**Calculated electron affinity, band gap, ionisation energy and surface energy of films with (10-10) faces**

The table lists the electron affinity, band gap, ionisation energy and surface energy of 9 films with (10-10) faces, as calculated with r2SCAN in VASP.

| crystal | crystal structure | film | electron affinity (eV) | band gap (eV) | ionisation energy (eV) | surface energy (J/m²) |
|---|---|---|---|---|---|---|
| GaIn5N6(10-10) | P31m | 10.4 Å | 4.71 | 0.6 | 5.350 | 1.6 |
| KAlMo2O8(10-10) | P-3m1 | 9.7 Å | 5.96 | 0.7 | 6.611 | 2.2 |
| BP(10-10) | wurtzite | 8.3 Å | 4.39 | 0.9 | 5.302 | 1.6 |
| ZnPbSeS(10-10) | P6_3mc | 3.4 Å | 3.67 | 1.8 | 5.430 | 0.3 |
| ZnTe(10-10) | P6_3mc | 7.4 Å | 3.54 | 1.9 | 5.410 | 0.4 |
| AlN(10-10) | P6_3/mmc | 8.6 Å | 2.55 | 2.4 | 4.926 | 2.1 |
| MgZn3Cd2S6(10-10) | P31m | 11.7 Å | 3.66 | 2.8 | 6.425 | 0.4 |
| YAuO2(10-10) | P6_3/mmc | 15.3 Å | 2.61 | 3.0 | 5.569 | 0.8 |
| ThNa2F6(10-10) | P-62m | 15.6 Å | 1.10 | 7.2 | 8.270 | 0.3 |

The band gap ranges from 0.6 eV for GaIn5N6(10-10) to 7.2 eV for ThNa2F6(10-10). Crystals with a larger electron affinity tend to have a smaller band gap. One departure is seen for KAlMo2O8(10-10), whose electron affinity of 5.96 eV is larger than the 4.71 eV of GaIn5N6(10-10), while its band gap of 0.7 eV is larger than the 0.6 eV of GaIn5N6(10-10).